# Films that contain antimony, calculated surface energy and mean nearest-neighbour distance

Below are 15 films that contain antimony with their surface energy and mean nearest-neighbour distance. All values were calculated with PET-OMAD-S using UPET 0.3.1.

| crystal | crystal structure | film | surface energy (J/m²) | mean nearest-neighbour distance (Å) |
|---|---|---|---|---|
| AlIn2Sb3(100) | I-4m2 | 9.2 Å | 0.468 | 2.741 |
| InAu3Sb2(100) | I4/mmm | 4.0 Å | 0.497 | 2.655 |
| Bi2Sb2Te3S3(010) | Cm | 8.3 Å | 0.284 | 2.625 |
| GaSb(110) | zinc blende | 4.3 Å | 0.460 | 2.602 |
| In3SbP2(11-20) | P3m1 | 6.5 Å | 0.547 | 2.584 |
| In4SbAsP2(010) | Cm | 6.6 Å | 0.571 | 2.583 |
| Al2Ga2Sb3As(11-20) | R3m | 10.8 Å | 0.545 | 2.567 |
| Al4Bi2SbP(11-20) | P3m1 | 6.5 Å | 0.451 | 2.567 |
| AlInSbAs(11-20) | P3m1 | 8.6 Å | 0.503 | 2.540 |
| GaInSbAs(11-20) | R3m | 4.3 Å | 0.361 | 2.529 |
| Ga2In2SbAs3(010) | Cm | 10.6 Å | 0.479 | 2.523 |
| AlInSbN(11-20) | R3m | 7.9 Å | 0.333 | 2.112 |
| NaSbO3(11-20) | R-3 | 8.0 Å | 1.080 | 2.022 |
| SbO2(110) | C2/c | 10.1 Å | 1.165 | 1.976 |
| InBSbN(11-20) | P3m1 | 3.6 Å | 0.365 | 1.774 |

Of all entries, AlIn2Sb3(100) has the largest mean nearest-neighbour distance, at 2.741 Å, and InBSbN(11-20) the smallest, at 1.774 Å. No clear link between surface energy and mean nearest-neighbour distance appears here. GaInSbAs(11-20) and InBSbN(11-20) have nearly the same surface energy (0.361 J/m² and 0.365 J/m²) but clearly different mean nearest-neighbour distance (2.529 Å and 1.774 Å).